For 10 crystals that contain phosphorus, the elastic constant C13, shear modulus, volume per atom and maximum zone-centre phonon frequency without LO shift listed here were calculated with SevenNet-0, using SevenNet.

\begin{tabular}{lrrrr}
\hline
crystal & C13 (GPa) & shear modulus (GPa) & volume per atom (Å³) & max. phonon at Γ, no LO shift (cm⁻¹) \\
\hline
In4As3P (P3m1) & 28.5 & 18.4 & 28.68 & 292.34 \\
Li3LaBiP (P3m1) & 31.9 & 21.3 & 21.26 & 352.15 \\
In6AsP5 (P3m1) & 34.6 & 27.7 & 26.82 & 316.02 \\
In2CuPSe2 (I-4m2) & 42.2 & 21.0 & 25.70 & 285.19 \\
Li2Fe2AsP (P4mm) & 43.0 & 27.9 & 14.48 & 325.07 \\
Al3AsP2 (P3m1) & 53.8 & 35.0 & 21.64 & 405.80 \\
BaNbMnP2 (I-4m2) & 55.3 & 27.4 & 20.58 & 331.95 \\
NbP (I4\_1md) & 127.0 & 68.7 & 16.20 & 307.89 \\
Hf2PC (P-3m1) & 129.1 & 73.5 & 15.27 & 501.31 \\
Li2TaPO6 (R-3) & 150.8 & 114.0 & 9.11 & 949.56 \\
\hline
\end{tabular}

Where the elastic constant C13 is higher, the shear modulus is usually higher too. Against this tendency, BaNbMnP2 has a higher elastic constant C13 than Li2Fe2AsP (55.3 GPa against 43.0 GPa) but a lower shear modulus (27.4 GPa against 27.9 GPa).

The 3 crystals that contain indium have a mean shear modulus of 22.4 GPa, the others one of 52.5 GPa. Across the table, the shear modulus is highest for Li2TaPO6 (114.0 GPa) and lowest for In4As3P (18.4 GPa).